Here are calculated band gap and effective hole mass for 9 crystals that contain hafnium. The calculations were done with revPBE in SIESTA. Before these calculations, the structures had been relaxed with PBEsol. The mean atomic mass needs no calculation and follows directly from each formula.

| crystal | band gap (eV) | mean atomic mass (u) | hole mass (mₑ) |
|---|---|---|---|
| ZrHf3S8 (Pmm2) | 0.72 | 74 | 0.37 |
| Hf2SN2 (P6_3/mmc) | 0.87 | 83 | 0.42 |
| ZrHfSnPb3O9 (Pm) | 2.84 | 77 | 0.80 |
| BaHfAl2O6 (I-42m) | 3.53 | 47 | 1.00 |
| Sr3HfSnO7 (I4mm) | 3.07 | 56 | 1.39 |
| Hf3Si3N8 (R3) | 2.83 | 52 | 1.53 |
| HfTiSiGeO8 (Pm) | 1.83 | 38 | 1.73 |
| ZrHf2Si3O12 (P1) | 4.92 | 40 | 2.44 |
| Zr2HfSi3O12 (P2) | 4.78 | 35 | 2.44 |

Averaged over the 4 crystals that contain silicon, the effective hole mass is 2.04 mₑ, against 0.80 mₑ for the rest. Sorting by effective hole mass puts the crystals roughly, but not exactly, in order of falling mean atomic mass. One case against the trend: for Hf2SN2 the effective hole mass is 0.42 mₑ and the mean atomic mass is 83 u, for ZrHf3S8 the effective hole mass is 0.37 mₑ and the mean atomic mass is 74 u. The larger effective hole mass here comes with the higher mean atomic mass.